**Gap between filled and empty levels and distance to the site's neighbours for a set of boron-doped crystals**

For each of 10 boron-doped crystals the table gives gap between filled and empty levels and distance to the site's neighbours from HSE06 calculations run in the unnamed plane-wave code.

| crystal | crystal structure | defect | gap between filled and empty levels (eV) | mean distance to neighbours (Å) |
|---|---|---|---|---|
| MgSiO3 | C2/c | B-doped, cell of 40 atoms | 2.45 | 1.49 |
| GaP | zinc blende | B-doped, cell of 54 atoms | 2.26 | 2.08 |
| MgCu2SiS4 | Pmn2_1 | B-doped, cell of 32 atoms | 0.00 | 1.94 |
| GaSb | zinc blende | B-doped, cell of 32 atoms | 0.79 | 2.35 |
| In2Ge2O7 | C2/m | B-doped, cell of 33 atoms | 2.47 | 1.48 |
| GaIn3Sb4 | I-42m | B-doped, cell of 32 atoms | 0.38 | 2.36 |
| SiN2 | Pa-3 | B-doped, cell of 48 atoms | 0.00 | 1.85 |
| ZnAlPS | R3m | B-doped, cell of 64 atoms | 0.00 | 2.03 |
| AlWO4 | C2/m | B-doped, cell of 36 atoms | 1.55 | 2.04 |
| InAs | zinc blende | B-doped, cell of 32 atoms | 0.42 | 2.17 |

With almost equal distances to the site's neighbours, 2.03 Å for B-doped ZnAlPS and 2.04 Å for B-doped AlWO4, the two crystals still differ clearly in gap between filled and empty levels: 0.00 eV against 1.55 eV. A plot of gap between filled and empty levels against distance to the site's neighbours for these crystals would show scatter rather than a trend.